For 7 crystals of space group P3m1 that contain germanium, basal-plane thermal expansion coefficient at 300 K, density and bulk modulus were calculated with PET-OMAD-S in UPET and are tabulated below. Calculations of this kind cannot confirm that every crystal here can be made. Some exist only on paper.

| crystal | basal-plane thermal expansion coefficient at 300 K (×10⁻⁶/K) | density (g/cm³) | bulk modulus (GPa) |
|---|---|---|---|
| BaAlGeH | 9.0 | 4.76 | 46.94 |
| Si5Ge | 2.2 | 2.89 | 84.03 |
| Si2Ge | 2.8 | 3.43 | 80.47 |
| BaGaGeH | 8.1 | 5.66 | 45.49 |
| SiGe | 3.0 | 3.93 | 76.10 |
| CaGeBH | 21.3 | 4.02 | 81.20 |
| Si7Ge | 6.2 | 2.75 | 82.90 |

A higher bulk modulus tends to go with a lower density. One departure: Si5Ge exceeds Si7Ge in bulk modulus (84.03 GPa against 82.90 GPa), while its density of 2.89 g/cm³ is higher than the 2.75 g/cm³ of Si7Ge. The 4 crystals that contain silicon have a mean bulk modulus of 80.88 GPa, against 57.88 GPa for the rest.